# Calculated values of ionisation energy, minimum direct gap and electron affinity for sheets that contain oxygen

The following table contains the calculated ionisation energy, minimum direct gap and electron affinity for 8 sheets that contain oxygen. All values were obtained with r2SCAN+D3(BJ) in the unnamed code.

| crystal | form | ionisation energy (eV) | minimum direct gap (eV) | electron affinity (eV) |
|---|---|---|---|---|
| LiHO | 5 layers | 5.21 | 4.62 | 0.6 |
| CaCl2O4 | single layer | 5.08 | 3.54 | 1.6 |
| MgSn2O3 | single layer | 5.08 | 2.60 | 2.6 |
| GaHO2 | single layer | 6.01 | 3.44 | 2.6 |
| Sn2O3 | single layer | 5.62 | 2.44 | 3.2 |
| LuBiS2O | 2 layers | 4.90 | 0.77 | 4.1 |
| WMoO4 | 5 layers | 6.43 | 1.63 | 5.5 |
| V2O5 | 2 layers | 9.15 | 2.46 | 6.9 |

Crystals with a larger minimum direct gap generally had a smaller electron affinity, although the trend was not strict. An exception was V2O5, whose minimum direct gap of 2.46 eV exceeded the 0.77 eV of LuBiS2O, while its electron affinity of 6.9 eV was larger than the 4.1 eV of LuBiS2O. Of the crystals in the table, LiHO had the largest minimum direct gap (4.62 eV) and LuBiS2O the smallest minimum direct gap (0.77 eV). With 2.44 eV and 2.46 eV, Sn2O3 and V2O5 hardly differed in minimum direct gap. Their electron affinity, however, was 3.2 eV and 6.9 eV.